Crystals of space group R-3m: degree of spin polarisation near the Fermi level, density of states near the Fermi level and density

Here are degree of spin polarisation near the Fermi level, density of states near the Fermi level and density for 8 crystals of space group R-3m. None of these are measured. They were calculated with PBEsol in the unnamed plane-wave code.

```
crystal   degree of spin polarisation (%)  DOS within 0.2 eV of the Fermi level (states/eV per atom)  density (g/cm³)
NbCrN2                                1.6                                                        0.5            7.611
Fe4N                                  2.7                                                        1.1            8.107
Mn2SeS                               20.2                                                        0.6            5.630
MnCo2Ni2                             24.8                                                        1.6            9.435
MnCoNi6                              37.0                                                        1.4            9.026
FeNi2Pt2                             47.4                                                        1.1           14.652
NiPt                                 64.7                                                        1.5           16.189
Ni6Pt                                78.1                                                        1.6           11.468
```

The degree of spin polarisation near the Fermi level ranges from 1.6 % for NbCrN2 to 78.1 % for Ni6Pt. Crystals with a higher density mostly have a higher degree of spin polarisation near the Fermi level as well. The tendency does not hold for NbCrN2 and Mn2SeS. The density is 7.611 g/cm³ for NbCrN2 and 5.630 g/cm³ for Mn2SeS. The degree of spin polarisation near the Fermi level is 1.6 % for NbCrN2 and 20.2 % for Mn2SeS, so lower for NbCrN2. The mean degree of spin polarisation near the Fermi level is 63.4 % for the 3 crystals that contain platinum, and 17.3 % for the others.